### A table of computed mean nearest-neighbour distance and surface energy for films that contain gold

Using r2SCAN in VASP, we computed the mean nearest-neighbour distance and surface energy of 20 films that contain gold. The table summarizes these results.

```
crystal         crystal structure    film  mean nearest-neighbour distance (Å)  surface energy (J/m²)
ScInAu2(110)              Heusler   4.7 Å                               2.8308                  0.967
Ca2AuBi(110)              Heusler  10.6 Å                               3.1367                  0.563
AgAu3Pd2(010)                C2/m  12.8 Å                               2.8004                  1.385
YAuSn(110)           half-Heusler  11.7 Å                               2.8560                  1.357
AuSn4(001)                   Ccce   6.5 Å                               2.7029                  0.432
Cu3Au(111)             Cu3Au type   8.6 Å                               2.5875                  1.258
Ag5Au4(110)                I4/mmm   6.1 Å                               2.8634                  0.980
AuW(110)                CsCl type  13.6 Å                               2.7456                 −0.057
Au4IN(100)                  I-4m2   3.6 Å                               2.1199                  0.479
YAuO2(10-10)             P6_3/mmc  15.3 Å                               2.0722                  0.813
K2Au3(100)                   Immm   9.7 Å                               2.9518                  0.407
CuAu3(111)             Cu3Au type  11.5 Å                               2.7806                  0.992
TiAu4(110)                   I4/m   4.6 Å                               2.7241                  1.162
AgAu3(111)             Cu3Au type   4.7 Å                               2.9056                  0.860
LaAu2(10-11)               P6/mmm   5.4 Å                               2.8456                  0.813
CsAuO(100)                   Cmcm  11.6 Å                               2.3138                  0.242
AuTeI(001)                 P2_1/c  14.3 Å                               2.6475                  0.194
Ga2Au(111)           antifluorite  14.0 Å                               2.6272                  0.748
InAg2Au(11-20)               P3m1   7.5 Å                               2.8114                  0.649
InAuSb2(11-20)               P3m1   6.4 Å                               2.6835                  0.252
```

Among these crystals, the surface energy is highest for AgAu3Pd2(010) (1.385 J/m²). It is lowest for AuW(110) (−0.057 J/m²). The surface energy and the mean nearest-neighbour distance show no clear relation in this table.